**Sheets that contain cadmium: layer spacing, band gap and mean nearest-neighbour distance**

The table below covers 7 sheets that contain cadmium and gives the layer spacing, band gap and mean nearest-neighbour distance of each. LDA calculations in SIESTA supply every value.

| crystal | form | layer spacing (Å) | band gap (eV) | mean nearest-neighbour distance (Å) |
|---|---|---|---|---|
| CdSn3O4 | 2 layers | 4.4832 | 0.5 | 2.181 |
| CdSn5O6 | 2 layers | 4.6204 | 0.3 | 2.182 |
| CdF2 | parallel, F over F | 4.7089 | 3.5 | 2.221 |
| Zn3CdCl8 | 2 layers | 5.6705 | 4.4 | 2.461 |
| CdCl2 | parallel, Cl over a deeper Cl | 5.5812 | 3.9 | 2.604 |
| CdPbTe2 | 3 layers | 8.1526 | 0.4 | 2.847 |
| CdI2 | parallel, I over a deeper I | 6.6697 | 2.3 | 2.955 |

In most cases, a crystal whose layer spacing is larger also has a larger mean nearest-neighbour distance. The tendency does not hold for Zn3CdCl8 and CdCl2. Although Zn3CdCl8 has a larger layer spacing (5.6705 Å, against 5.5812 Å for CdCl2), its mean nearest-neighbour distance of 2.461 Å is smaller than the 2.604 Å of CdCl2.